**Crystals that contain hafnium, calculated density and mean nearest-neighbour distance**

Calculated with PET-OMat-S+D3(BJ) in UPET: density and mean nearest-neighbour distance for 8 crystals that contain hafnium. The mean atomic mass is fixed by the formula and is not a result of the runs.

```
crystal,structure,mean atomic mass (u),density (g/cm³),mean nearest-neighbour distance (Å)
Hf3Se5S,R3,107,7.435,2.608
HfSnS4,Imma,71,5.187,2.550
HfW2O8,P-3m1,61,5.987,1.825
Ba2HfTiO6,Fm-3m,60,7.244,2.187
Hf3SiO8,P2/m,58,8.419,1.954
HfAl2PbO6,P4/mmm,54,8.745,1.985
ZrHf2TiO8,C222,52,6.416,2.011
Hf2TiVO8,Cm,49,6.083,1.904
```

Density is highest for HfAl2PbO6 (8.745 g/cm³) and lowest for HfSnS4 (5.187 g/cm³). Density and mean atomic mass are not clearly related here.